Using Quantum ESPRESSO with PBEsol, the maximum shift of a host atom, outward shift of the neighbours and defect formation energy were calculated for 9 point defects in crystals that contain phosphorus, and the results are gathered in the table.

```
crystal   crystal structure                                                                 defect  max. shift of a host atom (Å)  mean outward shift of neighbours (Å)  defect formation energy (eV)
Al3Ga2P5               Imm2                                     P-on-Ga antisite, cell of 30 atoms                           0.03                                   0.0                          2.54
Al2InPN2               P3m1                       P-on-N antisite (next to 1 Al), cell of 24 atoms                           0.58                                   0.6                          1.79
AlGaPN                 P3m1                                      P-on-N antisite, cell of 36 atoms                           0.34                                   0.3                          0.10
InP             zinc blende                                            P vacancy, cell of 31 atoms                           0.25                                  -0.3                          2.26
CoP3                   Im-3                                     P-on-Co antisite, cell of 32 atoms                           0.15                                   0.1                          4.43
AlIn2PN2                 Cm                             In vacancy (site 3 of 4), cell of 35 atoms                           1.11                                  -0.2                          3.91
GaIn3P4               P-43m                                     In-on-P antisite, cell of 32 atoms                           0.21                                   0.2                          2.71
GaBP2                  P3m1                       B-on-Ga antisite (site 1 of 2), cell of 32 atoms                           0.24                                  -0.2                         -0.15
Al3As2P                P3m1  P vacancy, +1.2% biaxial strain in the (0001) plane, cell of 23 atoms                           0.53                                  -0.1                          3.84
```

Knowing the defect formation energy of a crystal here tells us little about its outward shift of the neighbours. The outward shift of the neighbours spans from -0.3 Å for the P vacancy in InP up to 0.6 Å for the P-on-N antisite in Al2InPN2.